# Computed net spin moment per atom and formation energy for a set of crystals of space group Cm

The table below lists the net spin moment per atom and formation energy of 9 crystals of space group Cm. All values were calculated with PBE+U using VASP.

```
crystal,net moment per atom (μB),formation energy (eV/atom)
CsMn3As5O19,0.32,-1.69
NaFe11O17,0.17,-1.70
NaNiSn3O8,0.08,-1.82
Ni4B3BiO10,0.00,-1.93
Mn2CrAsO7,1.00,-1.94
Cs2Cr4O7,0.92,-1.94
V3CoAgO8,0.39,-1.97
V5NiO9F3,0.44,-2.49
KTi3FeO8,0.00,-3.01
```

Of all the crystals listed, CsMn3As5O19 has the highest formation energy, at -1.69 eV/atom. The lowest formation energy belongs to KTi3FeO8, at -3.01 eV/atom. Knowing the net spin moment per atom of a crystal here tells us little about its formation energy.